# Table of maximum gap near the Fermi level and defect formation energy, selenium vacancies

For 9 selenium vacancies I calculated maximum gap near the Fermi level and defect formation energy with PBE. The runs were done in Quantum ESPRESSO 7.5, and the results are in the table.

| crystal | crystal structure | defect | max. gap near the Fermi level (eV) | defect formation energy (eV) |
|---|---|---|---|---|
| Bi2Sb2Te3Se3 | – | Se vacancy (next to 3 Bi and 3 Sb), sheet, cell of 19 atoms | 0.520 | 1.831 |
| ZnCd2HgSe4 | P3m1 | Se vacancy (next to 1 Cd and 3 Hg), cell of 31 atoms | 0.815 | 1.378 |
| KNaLi2Se2 | P4mm | Se vacancy (site 2 of 2), cell of 23 atoms | 1.119 | 4.195 |
| Pd2TeSe3 | P2_1 | Se vacancy (site 2 of 3), cell of 23 atoms | 0.320 | 1.509 |
| CdSe | zinc blende | Se vacancy, cell of 31 atoms | 1.285 | 2.817 |
| BiSbTe2Se | – | Se vacancy (next to 2 Bi and 4 Sb), sheet, cell of 19 atoms | 0.390 | 1.834 |
| Se | P3_121 | Se vacancy, cell of 26 atoms | 0.412 | 1.137 |
| Na2SeO4 | Fddd | Se vacancy, cell of 27 atoms | 1.971 | 10.450 |
| NaCuSe | Cmme | Se vacancy, +0.8% biaxial strain in the (110) plane, cell of 23 atoms | 0.629 | 2.187 |

Of all entries, the Se vacancy in Na2SeO4 has the largest maximum gap near the Fermi level, at 1.971 eV. The Se vacancy in Pd2TeSe3 has the smallest, at 0.320 eV. Crystals with a larger maximum gap near the Fermi level tend to have a higher defect formation energy as well, though not without exceptions.

The Se vacancy in ZnCd2HgSe4 goes against this: its maximum gap near the Fermi level is larger than that of the Se vacancy in BiSbTe2Se (0.815 eV against 0.390 eV), yet its defect formation energy is lower (1.378 eV against 1.834 eV). Mean maximum gap near the Fermi level: 0.410 eV for the 3 crystals that contain tellurium, 1.038 eV for the remaining ones. The energies are for neutral defects, and atoms added or removed are exchanged with the pure elements.